### Table: formation energy and elastic constant C13 for crystals of two elements

The table lists formation energy and elastic constant C13 for 12 crystals of two elements, calculated with LDA in SIESTA 5.4.2.

| crystal | structure | formation energy (eV/atom) | C13 (GPa) |
|---|---|---|---|
| Bi2Se3 | R-3m | -0.417 | 37.56 |
| Na3P | P6_3/mmc | -0.403 | 7.61 |
| WO3 | P6/mmm | -2.513 | 31.80 |
| CdSe | P6_3/mmc | -0.454 | 36.60 |
| IrO2 | rutile | -1.272 | 241.37 |
| WS2 | P6_3/mmc | -1.110 | 16.77 |
| TaS2 | R3m | -1.300 | 13.67 |
| WO2 | rutile | -2.342 | 186.96 |
| AuSn | NiAs type | -0.124 | 74.19 |
| InTe | I4/mcm | -0.264 | 23.74 |
| WO3 | P4/nmm | -2.540 | 126.44 |
| TaPd | P4/nmm | -0.385 | 193.99 |

The highest elastic constant C13 belongs to IrO2 (241.37 GPa), the lowest to Na3P (7.61 GPa). Sorted by formation energy, the crystals show no clear pattern in elastic constant C13. Crystals that contain oxygen (4 in the table) average 146.64 GPa in elastic constant C13, against 50.52 GPa for the others. With almost equal formation energies (-2.513 eV/atom and -2.540 eV/atom), WO3 (P6/mmm) and WO3 (P4/nmm) still differ clearly in elastic constant C13: 31.80 GPa against 126.44 GPa.